## Formation energy, minimum optical phonon frequency and density of crystals of three elements

The table lists the calculated formation energy, minimum optical phonon frequency and density of 15 crystals of three elements, obtained with PBEsol in GPAW. Mean atomic masses derive from the formulas, not from the calculations.

| crystal | mean atomic mass (u) | formation energy (eV/atom) | min. optical phonon at Γ (cm⁻¹) | density (g/cm³) |
|---|---|---|---|---|
| Al2CoRh (Heusler) | 54 | -0.81 | 217.4 | 7.24 |
| LaCuO2 (R-3m) | 59 | -2.29 | 112.9 | 5.47 |
| RbK3Se2 (P6/mmm) | 60 | -0.82 | -49.6 | 2.52 |
| TiNiSn (half-Heusler) | 75 | -0.60 | 226.8 | 7.41 |
| InSbS2 (P-6m2) | 75 | -0.06 | -38.5 | 4.99 |
| NaTlSe2 (R-3m) | 96 | -0.52 | 53.0 | 6.41 |
| Cd2SnS3 (P-3m1) | 73 | -0.53 | 67.3 | 5.82 |
| PdSeS (Pca2_1) | 72 | -0.29 | 31.4 | 6.12 |
| NbFeAs (half-Heusler) | 75 | -0.59 | 234.1 | 8.28 |
| Al2CoCu (Heusler) | 44 | -0.38 | 159.7 | 6.05 |
| AlCuAg (half-Heusler) | 66 | 0.10 | 173.9 | 6.62 |
| CaBe2Sb2 (P-3m1) | 60 | -0.31 | 41.3 | 4.65 |
| TiGe2O6 (C2) | 32 | -2.08 | 93.2 | 3.51 |
| TiAl2Pt (P3m1) | 74 | -0.42 | 92.2 | 7.93 |
| Ti3InC (Pm-3m) | 54 | -0.63 | 168.8 | 6.07 |

In most cases the minimum optical phonon frequency is higher where the density is higher. PdSeS departs from this: its density is higher than that of TiGe2O6 (6.12 g/cm³ against 3.51 g/cm³), yet its minimum optical phonon frequency is lower (31.4 cm⁻¹ against 93.2 cm⁻¹). RbK3Se2 has the lowest minimum optical phonon frequency (-49.6 cm⁻¹), and NbFeAs the highest (234.1 cm⁻¹).

The table reports imaginary phonon frequencies with a negative sign. A structure with such a frequency is not stable in the form considered.